The 10 point defects in crystals that contain lithium in the table below were calculated with PBE in CP2K 2026.2, and for each we give the maximum gap near the Fermi level and maximum atomic spin moment. The geometries used throughout were relaxed beforehand with r2SCAN, a different method from the one used for the properties.

<table>
<tr><th>crystal</th><th>crystal structure</th><th>defect</th><th>max. gap near the Fermi level (eV)</th><th>max. spin moment of an atom (μB)</th></tr>
<tr><td>LiCl</td><td>rock salt</td><td>Mg-doped, cell of 54 atoms</td><td>5.0</td><td>0.97</td></tr>
<tr><td>Li2TaNbO6</td><td>R3</td><td>Li-on-Ta antisite, cell of 40 atoms</td><td>2.3</td><td>1.05</td></tr>
<tr><td>Li3AlH6</td><td>R-3</td><td>Ge-doped, cell of 40 atoms</td><td>1.9</td><td>0.07</td></tr>
<tr><td>LiC</td><td>Immm</td><td>far pair of B dopants, cell of 32 atoms</td><td>1.6</td><td>0.60</td></tr>
<tr><td>LiTaO3</td><td>R3c</td><td>Ta vacancy, cell of 39 atoms</td><td>2.3</td><td>1.09</td></tr>
<tr><td>Li6VCl8</td><td>Fm-3m</td><td>Cl vacancy (5-fold site), cell of 29 atoms</td><td>3.0</td><td>3.75</td></tr>
<tr><td>CsLi3S2</td><td>P-3m1</td><td>As-doped, cell of 36 atoms</td><td>1.7</td><td>0.88</td></tr>
<tr><td>Li4Nb3Mn3Te2O16</td><td>Cm</td><td>Li vacancy (site 2 of 4), cell of 27 atoms</td><td>0.2</td><td>4.93</td></tr>
<tr><td>Li2TiF6</td><td>P4_2/mnm</td><td>Bi-doped, cell of 36 atoms</td><td>2.0</td><td>0.45</td></tr>
<tr><td>Na3LiAl4O8</td><td>C2</td><td>Na vacancy (site 2 of 2), cell of 31 atoms</td><td>4.0</td><td>0.15</td></tr>
</table>

Comparing the maximum atomic spin moment with the maximum gap near the Fermi level, no clear trend emerges across these crystals. The Li vacancy in Li4Nb3Mn3Te2O16 has the largest maximum atomic spin moment in the table, at 4.93 μB, and Ge-doped Li3AlH6 has the smallest maximum atomic spin moment, at 0.07 μB.